Here we turn to 13 crystals that contain calcium. Their band gap and mean nearest-neighbour distance, as calculated with PBEsol in VASP 6.6.1, are listed in the table that follows.

| crystal | structure | band gap (eV) | mean nearest-neighbour distance (Å) |
|---|---|---|---|
| CaLi2Ta2O7 | I4/mmm | 2.08 | 2.02 |
| CaZnCdO3 | P3m1 | 0.58 | 2.08 |
| Ba2SrCaTi4O12 | I4/mmm | 1.77 | 2.12 |
| BaCaZr2O6 | Pm | 3.07 | 2.15 |
| CaTlF3 | cubic perovskite | 4.33 | 2.40 |
| RbCaF3 | cubic perovskite | 6.48 | 2.40 |
| Ba2CaWS6 | I4/m | 0.30 | 2.55 |
| Ca2TiGeAs4 | I-4 | 0.00 | 2.57 |
| Sr2CaBiN | P4/mmm | 0.00 | 2.72 |
| CaHf2Pb2 | P4/nmm | 0.00 | 3.00 |
| CaHg5 | P6/mmm | 0.00 | 3.04 |
| Ca2Ge3Pb3 | P-4m2 | 0.00 | 3.20 |
| NaCa | P4/mmm | 0.00 | 3.75 |

We can see a general tendency here: where the mean nearest-neighbour distance is larger, the band gap is mostly smaller. Looking closely, CaTlF3 and CaZnCdO3 do not fit the pattern. The mean nearest-neighbour distance is 2.40 Å for CaTlF3 and 2.08 Å for CaZnCdO3, while the band gap is 4.33 eV for CaTlF3 and 0.58 eV for CaZnCdO3, so the band gap of CaTlF3 is larger. We see the same kind of departure in RbCaF3 and CaLi2Ta2O7. Of the two, RbCaF3 has the larger mean nearest-neighbour distance, with 2.40 Å against 2.02 Å for CaLi2Ta2O7, and yet the band gap of RbCaF3, 6.48 eV, is larger than that of CaLi2Ta2O7, 2.08 eV.